**Overview of work function and density of states near the Fermi level in films that contain copper**

All 7 films that contain copper in the table were calculated in GPAW 26.7.0 with PBEsol+D3(BJ), and the work function and density of states near the Fermi level given are the resulting values. For the structures, we used geometries relaxed with PBE.

| crystal | crystal structure | film | work function (eV) | DOS within 0.2 eV of the Fermi level (states/eV per atom) |
|---|---|---|---|---|
| Li2Zn3Cu(111) | – | 11 Å, Cu at the surface | 4.390 | 0.38 |
| CuAgS2(010) | P2_1/c | 9.3 Å | 5.540 | 0.66 |
| ZnCu(110) | CsCl type | 10.5 Å | 4.733 | 0.35 |
| CuO(101) | P4_2/mmc | 10.3 Å | 5.149 | 0.61 |
| Cu2As(001) | P4/nmm | 17.8 Å | 4.825 | 0.41 |
| CuAu(11-20) | WC type | 7.1 Å | 4.533 | 0.29 |
| Al3Cu2(10-11) | P-3m1 | 8.8 Å | 4.226 | 0.38 |

In this set, CuAu(11-20) has the lowest density of states near the Fermi level, at 0.29 states/eV per atom, and CuAgS2(010) the highest density of states near the Fermi level, at 0.66 states/eV per atom. Broadly speaking, crystals whose density of states near the Fermi level is higher mostly have a larger work function too. One exception is Al3Cu2(10-11) against CuAu(11-20): Al3Cu2(10-11) has the higher density of states near the Fermi level (0.38 states/eV per atom against 0.29 states/eV per atom), yet its work function is smaller, at 4.226 eV compared with 4.533 eV.